The table below lists 10 crystals of space group Pbam that contain oxygen with their lattice parameter b, lattice parameter c and density, all calculated with PET-OMat-S in UPET 0.3.1.

| crystal | b (Å) | c (Å) | density (g/cm³) |
|---|---|---|---|
| Ca2SnO4 | 9.835 | 3.308 | 4.625 |
| Pb3O4 | 10.136 | 3.501 | 9.140 |
| Ta2O5 | 11.970 | 3.642 | 5.779 |
| V2O5 | 11.800 | 3.326 | 2.869 |
| Cd2SnO4 | 10.132 | 3.250 | 7.261 |
| Ca2Cr2O5 | 10.340 | 3.955 | 3.975 |
| Mg2SnO4 | 9.953 | 3.110 | 4.756 |
| KCO2 | 11.083 | 3.502 | 2.291 |
| Nb2O5 | 12.167 | 3.632 | 3.424 |
| Sr2PbO4 | 10.254 | 3.558 | 6.525 |

Broadly speaking, the crystals whose lattice parameter b is larger are also the ones whose lattice parameter c is larger. One exception is V2O5 compared with Sr2PbO4: V2O5 has the larger lattice parameter b of the two (11.800 Å against 10.254 Å), yet its lattice parameter c is smaller (3.326 Å against 3.558 Å). The same happens with Nb2O5 and Ca2Cr2O5. The lattice parameter b of Nb2O5, at 12.167 Å, is larger than the 10.340 Å of Ca2Cr2O5, but the lattice parameter c of Nb2O5 is smaller, at 3.632 Å against 3.955 Å. Across the series V2O5 11.800 Å, Nb2O5 12.167 Å, Ta2O5 11.970 Å, where a single element moves down its group, the lattice parameter b changes direction along the way. Of all the crystals listed, Nb2O5 has the largest lattice parameter b at 12.167 Å, while Ca2SnO4 has the smallest at 9.835 Å. The mean lattice parameter b is 9.973 Å for the group of 3 crystals that contain tin, against 11.107 Å outside that group.